## Results for films that contain silicon: surface energy, mean nearest-neighbour distance and density of states near the Fermi level

The table lists surface energy, mean nearest-neighbour distance and density of states near the Fermi level for 13 films that contain silicon, calculated with PBE in GPAW 26.7.0.

```
crystal          crystal structure    film  surface energy (J/m²)  mean nearest-neighbour distance (Å)  DOS within 0.2 eV of the Fermi level (states/eV per atom)
BaLi2Si(100)                  Pmmn   7.0 Å                    0.7                               2.7917                                                       0.52
NiPtSiGe(010)               Pmc2_1  12.0 Å                    1.6                               2.3639                                                       0.49
W2MoSi6(110)                  C2/m   8.5 Å                    2.3                               2.5290                                                       0.39
TaSiGe(0001)                P3_212  13.4 Å                    2.0                               2.6095                                                       0.63
WSiN2(11-20)                  P3m1   8.7 Å                    1.7                               1.8380                                                       0.11
TaSi2(0001)                 P6_222  15.4 Å                    2.3                               2.5939                                                       0.63
TiSi2(001)                    Cmcm   9.0 Å                    1.6                               2.4831                                                       0.36
TiMoSi2Ge2(100)                 C2   6.3 Å                    1.6                               2.5591                                                       0.70
NiPtSi2(010)                Pmn2_1  10.8 Å                    1.7                               2.3516                                                       0.35
NiPtSi(110)           half-Heusler   3.9 Å                    1.5                               2.3725                                                       0.57
NbWSi2Ge2(010)                Amm2   7.0 Å                    1.9                               2.5997                                                       0.70
PdPtSi4(11-20)                R-3m   6.5 Å                    0.8                               2.4993                                                       0.55
TiTaSi4(110)                  F222   8.3 Å                    2.4                               2.5201                                                       0.55
```

The surface energy spans 0.7 J/m² (BaLi2Si(100)) to 2.4 J/m² (TiTaSi4(110)). No clear link between the mean nearest-neighbour distance and the surface energy is visible here. For TiSi2(001) and PdPtSi4(11-20) the mean nearest-neighbour distance is close, 2.4831 Å against 2.4993 Å, while the surface energy clearly differs, 1.6 J/m² against 0.8 J/m².